Films with (010) faces: calculated net spin moment per atom and density of states near the Fermi level

Covered here: 10 films with (010) faces, each with its net spin moment per atom and density of states near the Fermi level as calculated by r2SCAN in VASP 6.6.1. All crystal structures had been relaxed with PBE before these calculations.

```
crystal          crystal structure                    film  net moment per atom (μB)  DOS within 0.2 eV of the Fermi level (states/eV per atom)
MoGeO4(010)                   Cmmm                  13.4 Å                       0.2                                                      0.235
TiVO4(010)                    Cmmm                  13.2 Å                       0.2                                                      0.305
ZrTiCrN3(010)                 Imm2                   4.4 Å                       0.5                                                      0.312
La2Ni2SiC3(010)                  –  9 Å, Si at the surface                       0.1                                                      0.370
Cr2AsP(010)                      –   7 Å, P at the surface                       1.5                                                      0.382
CoAuSe4(010)                P2_1/c                  12.0 Å                       0.2                                                      0.449
ZrVW2Si4(010)                    –  10 Å, V at the surface                       0.5                                                      0.497
NbMnP(010)                    Pnma                   7.2 Å                       1.0                                                      0.656
CoNi3Pd2(010)                 Amm2                   3.7 Å                       0.9                                                      0.952
Fe3CoNi2(010)                 C2/m                   3.6 Å                       2.1                                                      1.007
```

Fe3CoNi2(010) has the largest net spin moment per atom in the table, at 2.1 μB, and La2Ni2SiC3(010) the smallest, at 0.1 μB. As a rule, though not always, the entries with a higher density of states near the Fermi level also show a larger net spin moment per atom. Consider CoAuSe4(010) and ZrTiCrN3(010). Although the density of states near the Fermi level of CoAuSe4(010) is higher (0.449 states/eV per atom against 0.312 states/eV per atom), its net spin moment per atom is smaller: 0.2 μB against 0.5 μB.